## Calculated maximum shift of a host atom, maximum gap near the Fermi level and outward shift of the neighbours for point defects in crystals that contain antimony

The table lists the maximum shift of a host atom, maximum gap near the Fermi level and outward shift of the neighbours of 16 point defects in crystals that contain antimony, all calculated with PBEsol in VASP 6.6.1.

| crystal | crystal structure | defect | max. shift of a host atom (Å) | max. gap near the Fermi level (eV) | mean outward shift of neighbours (Å) |
|---|---|---|---|---|---|
| Al3Ga2Sb4P | R3m | Sb-on-Al antisite (next to 3 P and 1 Sb), cell of 30 atoms | 0.3 | 0.4 | 0.221 |
| InSb3Te3Se3 | – | Te-on-Se antisite (site 2 of 3), sheet, cell of 20 atoms | 0.0 | 0.4 | 0.024 |
| Li2NbSbO6 | R3 | Nb-on-Sb antisite, cell of 40 atoms | 0.1 | 2.9 | −0.009 |
| Al2GaSb2As | Imm2 | Ga-on-As antisite, cell of 30 atoms | 0.1 | 0.5 | −0.015 |
| Y3Au3Sb4 | I-43d | Y vacancy, cell of 39 atoms | 0.1 | 0.5 | −0.018 |
| YPtSb | half-Heusler | Pt vacancy, cell of 23 atoms | 0.2 | 0.2 | −0.065 |
| Rb2Ca2SbAs | P4mm | As-on-Sb antisite, +1.5% biaxial strain in the (001) plane, cell of 24 atoms | 0.2 | 1.3 | −0.072 |
| InAlSb2 | P3m1 | Al-on-In antisite, cell of 36 atoms | 0.1 | 0.5 | −0.115 |
| Bi2Sb2Te5S | – | Sb-on-Te antisite (site 1 of 5), sheet, cell of 20 atoms | 0.3 | 0.6 | −0.129 |
| Al4SbAs3 | Pmm2 | As-on-Sb antisite, cell of 32 atoms | 0.1 | 0.9 | −0.144 |
| CsSb2Se4 | P-1 | Sb vacancy (5-fold site), cell of 27 atoms | 1.0 | 0.7 | −0.204 |
| AlSb | wurtzite | Al vacancy, +0.8% biaxial strain in the (0001) plane, cell of 35 atoms | 0.4 | 0.6 | −0.261 |
| Al5GaSb6 | Pm | Al vacancy (site 4 of 5), cell of 23 atoms | 0.4 | 0.5 | −0.273 |
| Al2GaSb3 | P3m1 | Ga vacancy, cell of 23 atoms | 0.4 | 0.5 | −0.299 |
| GaAlSb2 | R3m | Sb vacancy (next to 1 Al and 3 Ga), cell of 27 atoms | 0.8 | 0.2 | −0.319 |
| Al5In3Sb8 | Pm | In vacancy (site 3 of 3), cell of 31 atoms | 0.5 | 0.5 | −0.437 |

The maximum shift of a host atom and the outward shift of the neighbours mostly move in opposite directions in this table. The Sb-on-Al antisite in Al3Ga2Sb4P and the Al-on-In antisite in InAlSb2 break the tendency. The maximum shift of a host atom is larger for the Sb-on-Al antisite in Al3Ga2Sb4P (0.3 Å, against 0.1 Å), while the outward shift of the neighbours is larger for the Sb-on-Al antisite in Al3Ga2Sb4P (0.221 Å, against −0.115 Å). We find the largest outward shift of the neighbours for the Sb-on-Al antisite in Al3Ga2Sb4P, at 0.221 Å, and the smallest outward shift of the neighbours for the In vacancy in Al5In3Sb8, at −0.437 Å.